**Calculated shear modulus, formation energy and density of crystals of two elements**

The following table gives the calculated shear modulus, formation energy and density for each of 8 crystals of two elements. All values were obtained with MACE-MPA-0 in MACE.

```
crystal	shear modulus (GPa)	formation energy (eV/atom)	density (g/cm³)
FeRu7 (Fm-3m)	176	0.1532	11.53
MnNi5 (Cmmm)	91	-0.0726	8.56
Ni3Pd4 (R-3m)	64	0.0571	10.44
NiAg9 (P-6m2)	30	0.0755	9.83
LaSc3 (Cu3Au type)	28	0.0787	4.10
Ta2S5 (I4/mmm)	17	-0.5112	3.58
MgAl7 (P-6m2)	17	0.0273	2.58
Ge3Sn5 (P-43m)	14	0.0426	5.54
```

In most cases, the crystals whose shear modulus is higher are also those whose density is higher. The tendency does not hold in every case. Compare Ta2S5 and Ge3Sn5: the former has the higher shear modulus (17 GPa against 14 GPa), but its density is lower (3.58 g/cm³ against 5.54 g/cm³).